Here are minimum direct gaps for 8 crystals that contain silver. The calculations used r2SCANh and were carried out in VASP 6.6.1. The input structures had been relaxed with PBEsol. Mean atomic masses were not calculated by the method. They are taken from the formula.

```
crystal     structure  mean atomic mass (u)  minimum direct gap (eV)
KAlAgF5          Pmmm                 33.62                    4.892
NaAgB2H8         P3m1                 13.38                    4.580
KAgB2H8          P3m1                 14.72                    4.225
CuAgB2H8         P3m1                 16.76                    3.668
Na2ScAgF6       Fm-3m                 31.28                    3.525
K5AgTe3         P-62m                 76.24                    2.104
GaInAg2O4        P2/m                 58.03                    1.633
GaAgHg2Te4        I-4                136.15                    0.522
```

Where the mean atomic mass is higher, the minimum direct gap is usually smaller. KAlAgF5 and KAgB2H8 run against this tendency. The mean atomic mass of KAlAgF5 is higher, at 33.62 u against 14.72 u. Yet its minimum direct gap is larger, at 4.892 eV against 4.225 eV. The 3 crystals that contain boron have a mean minimum direct gap of 4.158 eV. The others have a mean of 2.535 eV. The minimum direct gap ranges from 0.522 eV for GaAgHg2Te4 to 4.892 eV for KAlAgF5.